Computed maximum zone-centre phonon frequency without LO shift, minimum optical phonon frequency and band gap, crystals that contain yttrium

This table holds the maximum zone-centre phonon frequency without LO shift, minimum optical phonon frequency and band gap of 6 crystals that contain yttrium, calculated with r2SCAN in VASP 6.6.1. The mean atomic mass in the table is not a calculated result. It follows from the formula.

\begin{tabular}{lrrrrr}
\hline
crystal & structure & mean atomic mass (u) & max. phonon at Γ, no LO shift (cm⁻¹) & min. optical phonon at Γ (cm⁻¹) & band gap (eV) \\
\hline
YSc2BN4 & Pmmm & 30.7 & 740.34 & -620.4 & 0.30 \\
Y2ScAlN4 & Cmmm & 38.2 & 679.55 & -215.2 & 0.83 \\
YSc4N5 & C2/m & 33.9 & 627.37 & 179.3 & 0.39 \\
YRu2Si2 & I4/mmm & 69.4 & 401.67 & 140.0 & 0.00 \\
YAl3 & Cu3Au type & 42.5 & 303.03 & 178.8 & 0.00 \\
YPtBi & half-Heusler & 164.3 & 162.37 & 111.4 & 0.00 \\
\hline
\end{tabular}

As a rule in this table, a higher maximum zone-centre phonon frequency without LO shift goes together with a larger band gap. I note YSc2BN4 against Y2ScAlN4 as an exception: the maximum zone-centre phonon frequency without LO shift is 740.34 cm⁻¹ vs. 679.55 cm⁻¹, so the maximum zone-centre phonon frequency without LO shift of YSc2BN4 is higher, while its band gap, 0.30 eV, is smaller than the 0.83 eV I get for Y2ScAlN4. Averaged over the 3 crystals that contain scandium, the band gap is 0.51 eV. For the rest it is 0.00 eV. Reading the phonon table: any frequency given with a minus sign is really an imaginary one. A structure with such a mode is not stable in this form.